# Ionisation energy, electron affinity, band gap and mean nearest-neighbour distance for films with (010) faces that contain nitrogen

For 10 films with (010) faces that contain nitrogen, the ionisation energy, electron affinity, band gap and mean nearest-neighbour distance below were calculated with PBEsol using the unnamed code.

```
crystal	crystal structure	film	ionisation energy (eV)	electron affinity (eV)	band gap (eV)	mean nearest-neighbour distance (Å)
GeSn2N4(010)	P2_1/m	6.6 Å	5.883	5.460	0.42	1.8876
GaInN2(010)	Cm	8.4 Å	5.533	4.739	0.79	1.9608
Al2In2PN3(010)	Cm	8.8 Å	5.362	4.491	0.87	1.9790
In5AsP3N(010)	Imm2	4.1 Å	4.960	4.500	0.46	2.3797
NaLi2Sc3N3Cl3(010)	Cm	5.0 Å	4.915	2.793	2.12	2.0690
Mg2TaN3(010)	C2/m	13.9 Å	4.602	4.347	0.26	2.0750
Si6Sb2N4O3(010)	–	8 Å, Sb at the surface	4.181	2.829	1.35	1.7565
La2SeNF(010)	C2/m	8.1 Å	3.909	2.098	1.81	2.3901
Sc4AlN5(010)	Immm	4.4 Å	3.583	2.857	0.73	2.0938
Sc4AlGaN6(010)	C2/m	13.8 Å	3.402	2.793	0.61	2.0960
```

The largest electron affinity belongs to GeSn2N4(010) (5.460 eV), the smallest electron affinity to La2SeNF(010) (2.098 eV). The electron affinity mostly follows the ionisation energy, being larger in crystals whose ionisation energy is higher. Against this, NaLi2Sc3N3Cl3(010) has a higher ionisation energy than Sc4AlN5(010) (4.915 eV against 3.583 eV) but a smaller electron affinity (2.793 eV against 2.857 eV). The 3 crystals that contain indium have a mean electron affinity of 4.577 eV, the others one of 3.311 eV. For In5AsP3N(010) the ionisation energy is 4.960 eV and the electron affinity is 4.500 eV. For NaLi2Sc3N3Cl3(010) they are 4.915 eV and 2.793 eV, so only the electron affinity differs clearly.